# The Young's modulus, volume per atom and longitudinal speed of sound of elemental crystals

Using vdW-DF-C09 in SIESTA, the Young's modulus, volume per atom and longitudinal speed of sound were calculated for 9 elemental crystals, and these values make up the table below.

| crystal | structure | Young's modulus (GPa) | volume per atom (Å³) | longitudinal speed of sound (km/s) |
|---|---|---|---|---|
| Co | fcc | 304.03 | 10.442 | 6.618 |
| Fe | bcc | 236.24 | 10.931 | 5.718 |
| Rh | fcc | 426.16 | 13.602 | 6.431 |
| Ir | fcc | 565.03 | 14.184 | 5.447 |
| Pd | fcc | 146.54 | 14.524 | 4.776 |
| Mo | bcc | 340.20 | 15.461 | 6.669 |
| Si | R-3 | 150.87 | 18.289 | 8.075 |
| Si | Ia-3 | 144.45 | 18.557 | 8.079 |
| Si | Cmcm | 110.70 | 22.132 | 8.060 |

There is a tendency in the table for a larger volume per atom to go together with a lower Young's modulus, even if not every crystal fits it. Not all crystals fit this pattern, as the case of Ir and Co shows: the volume per atom of Ir is larger (14.184 Å³ against 10.442 Å³), while its Young's modulus is higher (565.03 GPa against 304.03 GPa). Of all the crystals in the table, Si (Cmcm) has the largest volume per atom at 22.132 Å³, while Co has the smallest volume per atom at 10.442 Å³. Taking only the 3 crystals that contain silicon, the mean volume per atom is 19.659 Å³, while for the remaining crystals it is 13.191 Å³.